Ionisation energy and minimum direct gap across films with (001) faces that contain oxygen

Listed are 18 films with (001) faces that contain oxygen with their ionisation energy and minimum direct gap, as calculated with PBE in VASP.

| crystal | crystal structure | film | ionisation energy (eV) | minimum direct gap (eV) |
|---|---|---|---|---|
| SiGeO4(001) | P2/c | 4.7 Å | 7.8 | 3.71 |
| ScGaO3(001) | C2/m | 17.6 Å | 6.5 | 2.48 |
| YNbO4(001) | P2/c | 10.6 Å | 7.2 | 3.59 |
| AlInO3(001) | C2/m | 5.9 Å | 6.4 | 1.04 |
| SiO2(001) | P4_32_12 | 8.8 Å | 8.1 | 3.62 |
| Li2HIO(001) | Pnma | 9.9 Å | 5.7 | 3.73 |
| HfTiO4(001) | P2/c | 10.3 Å | 6.1 | 2.25 |
| HfO2(001) | rutile | 6.4 Å | 6.4 | 4.22 |
| Mg2ZnO3(001) | – | 9 Å, Mg at the surface | 4.4 | 1.30 |
| Y2HfO5(001) | Cmcm | 10.9 Å | 4.4 | 3.20 |
| Ti3S2O4(001) | – | 7 Å, S at the surface | 6.9 | 1.08 |
| Y2ZrCdO6(001) | P2_1/c | 11.5 Å | 5.2 | 2.05 |
| LiAlO2(001) | P4_12_12 | 9.4 Å | 6.3 | 3.78 |
| MgZnO2(001) | I4_1/amd | 4.3 Å | 4.6 | 2.49 |
| ScAl2InO6(001) | P2_1/c | 10.3 Å | 6.9 | 1.75 |
| KSClO3(001) | – | 7 Å, S at the surface | 6.1 | 2.16 |
| In2WO6(001) | P4_2/mnm | 14.5 Å | 4.8 | 1.23 |
| LuTaO4(001) | P2/c | 7.9 Å | 6.3 | 3.19 |

With almost equal ionisation energy, 6.4 eV for AlInO3(001) and 6.3 eV for LuTaO4(001), the two differ clearly in minimum direct gap: 1.04 eV against 3.19 eV. No clear link between the ionisation energy and the minimum direct gap appears here.